The following table collects the band gap, electron affinity and ionisation energy for 11 films that contain sulfur. Every entry comes from a calculation with rev-vdW-DF2 in CP2K 2026.2. Keep in mind that the geometries come from an earlier relaxation with PBE.

| crystal | crystal structure | film | band gap (eV) | electron affinity (eV) | ionisation energy (eV) |
|---|---|---|---|---|---|
| ZrHfSO3(010) | – | 10 Å, S at the surface | 2.350 | 4.9 | 7.2 |
| ZnHgS2(11-20) | P3m1 | 4.0 Å | 2.111 | 4.1 | 6.3 |
| Na3AsS4(001) | P-42_1c | 7.2 Å | 2.035 | 4.3 | 6.4 |
| Cd3TeS2(11-20) | P-3m1 | 4.0 Å | 1.982 | 3.8 | 5.8 |
| Zn3Cd2S5(11-20) | R3m | 7.9 Å | 1.954 | 4.3 | 6.3 |
| AgGaS2(110) | I-42d | 6.1 Å | 1.822 | 4.4 | 6.2 |
| ScInS3(10-10) | P6_3/mmc | 10.8 Å | 0.865 | 5.1 | 5.9 |
| TlBiSeS(100) | C2/m | 15.1 Å | 0.797 | 3.6 | 4.4 |
| Ge3TeSeS(010) | Cm | 10.0 Å | 0.737 | 4.4 | 5.2 |
| TaAgS3(110) | Cmcm | 9.9 Å | 0.237 | 5.5 | 5.7 |
| ReMoTe2S2(110) | Imm2 | 10.2 Å | 0.196 | 4.5 | 4.7 |

As a rule, band gap and ionisation energy move together in this table. A larger band gap tends to come with a higher ionisation energy, though not in every case. Compare Cd3TeS2(11-20) and AgGaS2(110). Cd3TeS2(11-20) has the larger band gap, 1.982 eV against 1.822 eV. But its ionisation energy, 5.8 eV, is lower than the 6.2 eV of AgGaS2(110). Likewise, compare TlBiSeS(100) with TaAgS3(110). Although TlBiSeS(100) has the larger band gap of the two (0.797 eV against 0.237 eV), its ionisation energy is lower (4.4 eV against 5.7 eV). The largest band gap in the table belongs to ZrHfSO3(010) (2.350 eV). The smallest belongs to ReMoTe2S2(110) (0.196 eV).